**Calculated net spin moment per atom, mean nearest-neighbour distance, density and formation energy of crystals of three elements**

The table below lists the net spin moment per atom, mean nearest-neighbour distance, density and formation energy of 6 crystals of three elements, all calculated with r2SCAN in VASP.

```
crystal	net moment per atom (μB)	mean nearest-neighbour distance (Å)	density (g/cm³)	formation energy (eV/atom)
MgMn2O4 (I4_1/a)	1.143	1.94	4.4	-2.376
LiCu2F6 (P321)	0.333	1.87	4.4	-2.049
NiWO4 (P2/c)	0.333	1.88	8.0	-1.998
Gd2BiN (P4/nmm)	3.500	2.52	9.2	-1.450
HoPtSb (half-Heusler)	1.259	2.86	11.2	-1.246
TiAlFe2 (Heusler)	0.243	2.51	6.4	-0.280
```

There is a general tendency in the table for the formation energy to be higher when the mean nearest-neighbour distance is larger. MgMn2O4 and LiCu2F6 show that the rule can fail. The mean nearest-neighbour distance is larger for MgMn2O4 (1.94 Å) than for LiCu2F6 (1.87 Å), whereas the formation energy is lower for MgMn2O4 (−2.376 eV/atom) than for LiCu2F6 (−2.049 eV/atom). Of the crystals listed, TiAlFe2 has the highest formation energy, −0.280 eV/atom, and MgMn2O4 the lowest, −2.376 eV/atom.